# Single layers: minimum direct gap, ionisation energy and electron affinity

Listed below are 7 single layers together with their minimum direct gap, ionisation energy and electron affinity, as calculated in VASP 6.6.1 at the revTPSS level. We take the structures as relaxed with r2SCAN, a separate method from the one behind the tabulated values.

| crystal | minimum direct gap (eV) | ionisation energy (eV) | electron affinity (eV) |
|---|---|---|---|
| YCl3 | 5.284 | 8.47 | 3.19 |
| CrCl3 | 2.297 | 7.12 | 4.82 |
| FeCl3 | 0.960 | 7.40 | 6.44 |
| CdMoSeO6 | 3.621 | 8.49 | 4.98 |
| Zn3CdBr8 | 3.755 | 7.16 | 3.44 |
| Sc4Te3Se3 | 0.609 | 5.50 | 4.93 |
| Hf2SeS3 | 1.096 | 6.14 | 5.11 |

As a general trend, a crystal with a larger minimum direct gap tends to have a smaller electron affinity. Compare Hf2SeS3 with Sc4Te3Se3. The minimum direct gap is 1.096 eV for Hf2SeS3 and 0.609 eV for Sc4Te3Se3, so Hf2SeS3 has the larger minimum direct gap, but its electron affinity is larger: 5.11 eV against 4.93 eV. For the minimum direct gap, the extremes are YCl3 (5.284 eV) and Sc4Te3Se3 (0.609 eV), the former being the largest and the latter the smallest.